The elastic constant C12, elastic constant C11 and density of states near the Fermi level given below for 10 crystals with the rock-salt structure come from calculations with optB86b-vdW in VASP.

| crystal | C12 (GPa) | C11 (GPa) | DOS within 0.2 eV of the Fermi level (states/eV per atom) |
|---|---|---|---|
| SnBi | 13.8 | 122.60 | 0.591 |
| YBi | 15.0 | 143.35 | 0.150 |
| YSb | 16.0 | 159.35 | 0.144 |
| SnSb | 18.1 | 127.92 | 0.480 |
| YAs | 22.9 | 196.51 | 0.112 |
| YP | 26.4 | 217.12 | 0.108 |
| HfGe | 36.0 | 290.25 | 0.271 |
| TaC | 128.2 | 748.49 | 0.320 |
| VC | 135.8 | 676.91 | 0.566 |
| HfN | 247.2 | 498.21 | 0.306 |

SnBi stands out with the highest density of states near the Fermi level, 0.591 states/eV per atom, whereas the lowest value, 0.108 states/eV per atom, is found for YP. Within this table, the density of states near the Fermi level and the elastic constant C12 show no clear relation to each other. Replacing one element by its heavier group neighbours raises the density of states near the Fermi level at each step: YP 0.108 states/eV per atom, YAs 0.112 states/eV per atom, YSb 0.144 states/eV per atom, YBi 0.150 states/eV per atom. Averaged over the 4 crystals that contain yttrium, the density of states near the Fermi level is 0.129 states/eV per atom, whereas the remaining crystals average 0.422 states/eV per atom.